The table holds shear modulus, longitudinal speed of sound and maximum zone-centre phonon frequency without LO shift for 11 elemental crystals. The values come from PET-OMat-S calculations run in UPET 0.3.1.

```
crystal,shear modulus (GPa),longitudinal speed of sound (km/s),"max. phonon at Γ, no LO shift (cm⁻¹)"
Hf (hcp),58.41,3.727,97
Hf (P6/mmm),51.94,3.525,105
Au (hcp),12.89,2.862,135
Zr (P6/mmm),43.01,4.838,141
Ag (hcp),24.65,3.456,158
Ge (I4_1/amd),48.31,4.626,161
Mg (hcp),19.68,5.691,245
Ru (hcp),176.94,6.598,247
Co (hcp),93.18,5.506,264
Al (hcp),13.66,5.889,286
Li (hcp),4.31,5.657,323
```

Crystals with a higher maximum zone-centre phonon frequency without LO shift mostly have a higher longitudinal speed of sound as well. Li goes against this: its maximum zone-centre phonon frequency without LO shift is higher than that of Ru (323 cm⁻¹ against 247 cm⁻¹), yet its longitudinal speed of sound is lower (5.657 km/s against 6.598 km/s).

Au has a higher maximum zone-centre phonon frequency without LO shift than Hf (hcp) (135 cm⁻¹ against 97 cm⁻¹), yet a lower longitudinal speed of sound (2.862 km/s against 3.727 km/s). This pair is a further exception. Of all entries, Li has the highest maximum zone-centre phonon frequency without LO shift, at 323 cm⁻¹, and Hf (hcp) the lowest, at 97 cm⁻¹.